Below are calculated values for 12 crystals of space group P4_2/mmc. The table gives the maximum zone-centre phonon frequency without LO shift and density, computed with MACE-MPA-0 in MACE 0.3.16.

```
crystal     max. phonon at Γ, no LO shift (cm⁻¹)  density (g/cm³)
ReW3                                         221           19.118
TaW3                                         177           18.124
PtSe                                         238           10.232
PtS                                          393            9.881
MnPtGe                                       214            9.865
PtTe                                         193            9.839
MnPtAs                                       230            9.786
BaSrHfSnO6                                   761            7.140
AgO                                          413            6.886
CuO                                          459            5.903
TiH                                         1427            4.077
NaO                                          334            1.880
```

Crystals with a higher density mostly have a lower maximum zone-centre phonon frequency without LO shift. An exception to the trend: BaSrHfSnO6 has a higher density than NaO (7.140 g/cm³ against 1.880 g/cm³), but a higher maximum zone-centre phonon frequency without LO shift (761 cm⁻¹ against 334 cm⁻¹). PtSe and PtTe form one more exception. The density is higher for PtSe (10.232 g/cm³) than for PtTe (9.839 g/cm³). The maximum zone-centre phonon frequency without LO shift, however, is higher for PtSe. It is 238 cm⁻¹, compared with 193 cm⁻¹ for PtTe.